**Transverse speed of sound and density across crystals that contain tantalum, computed values**

This report covers 11 crystals that contain tantalum. Their transverse speed of sound and density were obtained from PET-MAD-S 1.6 calculations carried out with UPET 0.3.1.

| crystal | transverse speed of sound (km/s) | density (g/cm³) |
|---|---|---|
| Ta3Nb2 (I4/mmm) | 1.376 | 13.31 |
| TaNb (CsCl type) | 1.445 | 12.49 |
| Ta3W (Fm-3m) | 1.571 | 17.31 |
| TaNbMo2 (P2/m) | 2.367 | 11.53 |
| TaSi (Cmmm) | 2.834 | 11.04 |
| Zr3TaSi2Ge2 (Pm) | 3.197 | 7.79 |
| TaSiC2 (P-4m2) | 3.292 | 7.92 |
| TaAlCN (P3m1) | 3.401 | 7.77 |
| Hf2TaC3 (Immm) | 3.499 | 13.29 |
| TiTaAl6 (Cmmm) | 4.354 | 5.20 |
| Ti4TaC2N3 (R3m) | 4.694 | 7.26 |

In the density column the two ends are Ta3W and TiTaAl6: Ta3W has the highest density with 17.31 g/cm³, and TiTaAl6 the lowest density with 5.20 g/cm³. A lower density is usually found in the crystals with a higher transverse speed of sound, although not in every case. The tendency does not hold for Hf2TaC3 and TaSi. The transverse speed of sound of Hf2TaC3 is higher, 3.499 km/s compared with 2.834 km/s, but its density, 13.29 g/cm³, is higher than that of TaSi, 11.04 g/cm³.